## Calculated elastic constant C44, minimum optical phonon frequency, density of states near the Fermi level and Fermi velocity of crystals that contain ruthenium

This table collects calculated elastic constant C44, minimum optical phonon frequency, density of states near the Fermi level and Fermi velocity for 14 crystals that contain ruthenium. All values come from PBE calculations carried out in GPAW.

```
crystal,structure,C44 (GPa),min. optical phonon at Γ (cm⁻¹),DOS within 0.2 eV of the Fermi level (states/eV per atom),mean Fermi velocity (×10⁵ m/s)
YRuBi,half-Heusler,27.97,107.2,1.314,3.2
NiRu2,CdI2 type,108.37,104.4,1.436,3.6
Ru2SiGe,Heusler,58.42,176.0,0.186,8.3
TaCo2Ru,P4/mmm,173.99,136.1,1.059,3.1
VRuSi,half-Heusler,43.24,199.5,1.554,2.2
Al2CoRu,Heusler,122.31,212.7,0.527,4.6
TiAlRu2,Heusler,95.01,183.4,0.906,3.3
RuWSi2,Heusler,43.74,105.6,0.893,4.5
V2RuW,Heusler,100.55,196.6,0.555,3.0
RuWMo2,Heusler,110.35,-35.2,1.304,3.5
AlRu2Mo,Heusler,109.49,139.7,0.968,2.4
Hf2NiRu,Heusler,66.87,122.4,0.780,3.9
RuWGe2,Heusler,25.75,68.2,1.186,3.4
LiCrRu2,Heusler,80.27,100.3,0.825,3.4
```

At one end of the range stands TaCo2Ru, with an elastic constant C44 of 173.99 GPa. At the other stands RuWGe2, with 25.75 GPa. Across the table, the minimum optical phonon frequency does not follow the elastic constant C44 in any evident way. Among the entries, 3 crystals contain silicon. Their mean elastic constant C44 is 48.47 GPa, while that of the others is 92.81 GPa. The phonon frequencies are tabulated with imaginary values shown as negative. A structure with a negative entry is not stable in this form.